### Calculated substitution energy, distance to the site's neighbours and change in volume per atom of zinc-doped crystals

The following data cover 9 zinc-doped crystals. Their substitution energy, distance to the site's neighbours and change in volume per atom were calculated with MACE-MPA-0, using MACE.

```json
[
  {"crystal": "GaInO3", "crystal structure": "C2/m", "defect": "Zn-doped, cell of 30 atoms", "substitution energy (eV)": 2.12, "mean distance to neighbours (Å)": 1.9797, "change in volume (%)": 1.14},
  {"crystal": "LaCu7O12", "crystal structure": "Im-3", "defect": "Zn-doped, cell of 40 atoms", "substitution energy (eV)": -1.11, "mean distance to neighbours (Å)": 2.0732, "change in volume (%)": 0.67},
  {"crystal": "YScGaN3", "crystal structure": "P3m1", "defect": "Zn-doped, cell of 24 atoms", "substitution energy (eV)": 0.66, "mean distance to neighbours (Å)": 2.2706, "change in volume (%)": 0.81},
  {"crystal": "GaAlP2", "crystal structure": "R3m", "defect": "Zn-doped, cell of 28 atoms", "substitution energy (eV)": 0.51, "mean distance to neighbours (Å)": 2.3889, "change in volume (%)": 0.25},
  {"crystal": "Al2AsP", "crystal structure": "R3m", "defect": "Zn-doped, +4.5% biaxial strain in the (0001) plane, cell of 28 atoms", "substitution energy (eV)": 0.62, "mean distance to neighbours (Å)": 2.5170, "change in volume (%)": 0.48},
  {"crystal": "NaAlSi", "crystal structure": "P4/nmm", "defect": "Zn-doped, cell of 24 atoms", "substitution energy (eV)": 0.46, "mean distance to neighbours (Å)": 2.5933, "change in volume (%)": 0.49},
  {"crystal": "Nb5Si3", "crystal structure": "I4/mcm", "defect": "Zn-doped, cell of 32 atoms", "substitution energy (eV)": 1.77, "mean distance to neighbours (Å)": 2.8153, "change in volume (%)": 0.60},
  {"crystal": "Al3Pt2", "crystal structure": "P-3m1", "defect": "Zn-doped, cell of 45 atoms", "substitution energy (eV)": 0.86, "mean distance to neighbours (Å)": 2.8215, "change in volume (%)": 0.22},
  {"crystal": "Nb6AlSiC4", "crystal structure": "P-6m2", "defect": "Zn-doped, cell of 48 atoms", "substitution energy (eV)": 0.73, "mean distance to neighbours (Å)": 3.0213, "change in volume (%)": -0.02}
]
```

Crystals with a larger distance to the site's neighbours tend to have a smaller change in volume per atom. Compare Zn-doped Nb5Si3 with Zn-doped GaAlP2: the distance to the site's neighbours is 2.8153 Å for Zn-doped Nb5Si3 and 2.3889 Å for Zn-doped GaAlP2, so larger for Zn-doped Nb5Si3, whereas the change in volume per atom of Zn-doped Nb5Si3, 0.60 %, is larger than that of Zn-doped GaAlP2, 0.25 %.

All defects are taken to be neutral, with energies referred to exchange of atoms with the pure elements.